**Films with (010) faces that contain phosphorus: minimum direct gap, electron affinity and ionisation energy**

We look at 6 films with (010) faces that contain phosphorus. Their minimum direct gap, electron affinity and ionisation energy were calculated with RPBE. The code was GPAW. The structures used here come from an earlier relaxation with PBEsol.

```
crystal,crystal structure,film,minimum direct gap (eV),electron affinity (eV),ionisation energy (eV)
AlInAsP(010),Cc,8.2 Å,1.70,3.7,5.2
Ga4Sb2AsP(010),Cm,8.3 Å,1.39,3.7,4.6
AlGa3As2P2(010),Cm,3.9 Å,2.14,3.4,5.3
GaIn2As2P(010),Cm,6.2 Å,0.94,4.5,5.0
AlIn2P3(010),Imm2,12.2 Å,1.70,3.8,5.2
Al5As2P3(010),Imm2,9.8 Å,1.26,4.6,5.5
```

Compare electron affinity and minimum direct gap. In most cases, the crystal with the larger electron affinity has the smaller minimum direct gap. The tendency does not hold for AlIn2P3(010) and Ga4Sb2AsP(010). The electron affinity is 3.8 eV for AlIn2P3(010) and 3.7 eV for Ga4Sb2AsP(010). The minimum direct gap is 1.70 eV for AlIn2P3(010) and 1.39 eV for Ga4Sb2AsP(010), so larger for AlIn2P3(010). The minimum direct gap ranges from 0.94 eV for GaIn2As2P(010) to 2.14 eV for AlGa3As2P2(010).